Crystals of space group Pmmm that contain arsenic: lattice parameter a, formation energy and density

For 16 crystals of space group Pmmm that contain arsenic, the lattice parameter a, formation energy and density were calculated with PBE using VASP 6.6.1, and the results are given below. The mean atomic mass followed from the formula and was not part of the calculated results.

| crystal | a (Å) | formation energy (eV/atom) | mean atomic mass (u) | density (g/cm³) |
|---|---|---|---|---|
| CaAlCuAs2 | 3.75 | −0.16 | 56.1 | 3.577 |
| AlIn3AsN3 | 3.27 | 0.27 | 61.0 | 6.676 |
| Cu3Ag3AsN | 4.66 | 0.57 | 75.4 | 5.447 |
| AlIn3AsP3 | 3.85 | −0.05 | 67.4 | 5.383 |
| AlCuGeAs2 | 3.67 | 0.23 | 62.6 | 5.105 |
| NaCaAlAs2 | 4.42 | −0.13 | 48.0 | 2.723 |
| ZnAlCuAs2 | 3.71 | 0.15 | 61.2 | 5.026 |
| ZrHf3AsC3 | 3.38 | −0.79 | 92.2 | 10.555 |
| Ta3As5 | 3.28 | −0.06 | 114.7 | 11.021 |
| AlAuPt10As2 | 3.98 | −0.28 | 166.0 | 16.861 |
| CaLiAlAs2 | 3.97 | −0.27 | 44.8 | 2.762 |
| CsNaCd8As6 | 4.55 | −0.19 | 94.0 | 5.655 |
| AlCuSnAs2 | 3.72 | 0.19 | 71.8 | 5.035 |
| AlIn3Sb3As | 4.05 | 0.01 | 101.5 | 6.357 |
| MgAlCuAs2 | 3.69 | 0.01 | 52.9 | 3.893 |
| AlCuPbAs2 | 3.61 | 0.17 | 89.5 | 5.578 |

AlAuPt10As2 had the highest density in the table (16.861 g/cm³), and NaCaAlAs2 had the lowest density (2.723 g/cm³). As a tendency, the mean atomic mass was higher for crystals with a higher density. One exception was AlIn3AsN3: its density was higher than that of Cu3Ag3AsN (6.676 g/cm³ against 5.447 g/cm³), yet its mean atomic mass was lower (61.0 u against 75.4 u). The lower density of Cu3Ag3AsN compared with AlIn3AsN3, despite its heavier atoms, came from its larger volume per atom: 23.0 Å³ against 15.2 Å³.